## Band gap and formation energy of crystals that contain indium

Using GPAW 26.7.0, I obtained the band gap and formation energy of 12 crystals that contain indium at the r2SCAN+D3(BJ) level. These calculated values are listed in the table. I obtained the mean atomic mass from the chemical formula alone, not from the calculations.

| crystal | structure | band gap (eV) | formation energy (eV/atom) | mean atomic mass (u) |
|---|---|---|---|---|
| Ga3In3Se4S2 | Cm | 1.2 | −0.69 | 78 |
| In4SeS3 | P1 | 1.5 | −0.73 | 79 |
| GaIn3Se3S | Cm | 0.9 | −0.68 | 85 |
| GaInS2 | R3m | 1.5 | −0.77 | 62 |
| Ga3InS4 | P3m1 | 1.8 | −0.80 | 57 |
| AlIn7Se8 | Cm | 1.0 | −0.68 | 91 |
| GaIn3S4 | P3m1 | 1.3 | −0.76 | 68 |
| GaInSeS | P6_3mc | 1.3 | −0.72 | 74 |
| GaInS2 | P6_3mc | 1.5 | −0.77 | 62 |
| InB3P2N2 | P2_1/m | 0.0 | −0.04 | 30 |
| In2SeS | R3m | 1.0 | −0.71 | 85 |
| GaIn5Te3Se3 | Cm | 0.8 | −0.54 | 105 |

The calculated formation energy is lowest for Ga3InS4, with −0.80 eV/atom, and highest for InB3P2N2, with −0.04 eV/atom. The formation energy and the band gap broadly run against each other in this table. A higher formation energy usually comes with a smaller band gap. I find a departure from this tendency in Ga3In3Se4S2 and In2SeS. The formation energy is −0.69 eV/atom for Ga3In3Se4S2 and −0.71 eV/atom for In2SeS, so it is higher for Ga3In3Se4S2, yet the band gap of Ga3In3Se4S2, 1.2 eV, is larger than the 1.0 eV of In2SeS.